Computed maximum zone-centre phonon frequency without LO shift, Fermi velocity and density of states near the Fermi level in crystals of two elements

The table below lists the maximum zone-centre phonon frequency without LO shift, Fermi velocity and density of states near the Fermi level of 10 crystals of two elements. I calculated all values with optB88-vdW in CP2K.

| crystal | structure | max. phonon at Γ, no LO shift (cm⁻¹) | mean Fermi velocity (×10⁵ m/s) | DOS within 0.2 eV of the Fermi level (states/eV per atom) |
|---|---|---|---|---|
| LaBi | rock salt | 105.61 | 6.0 | 0.150 |
| TaC | rock salt | 540.44 | 9.4 | 0.321 |
| AlP | rock salt | 191.06 | 6.2 | 0.345 |
| NbC | rock salt | 502.67 | 7.8 | 0.381 |
| TiN | zinc blende | 552.38 | 4.9 | 0.450 |
| ZrP | rock salt | 310.47 | 7.8 | 0.470 |
| AlTc2 | I4/mmm | 326.04 | 4.3 | 0.572 |
| WMo2 | CdI2 type | 231.06 | 7.4 | 0.591 |
| MoN | rock salt | 95.36 | 5.6 | 0.894 |
| NbSe2 | R3m | 268.22 | 2.2 | 1.001 |

Of all entries, TiN has the highest maximum zone-centre phonon frequency without LO shift, at 552.38 cm⁻¹, and MoN the lowest, at 95.36 cm⁻¹. In this table, Fermi velocity and maximum zone-centre phonon frequency without LO shift are not related in any clear way.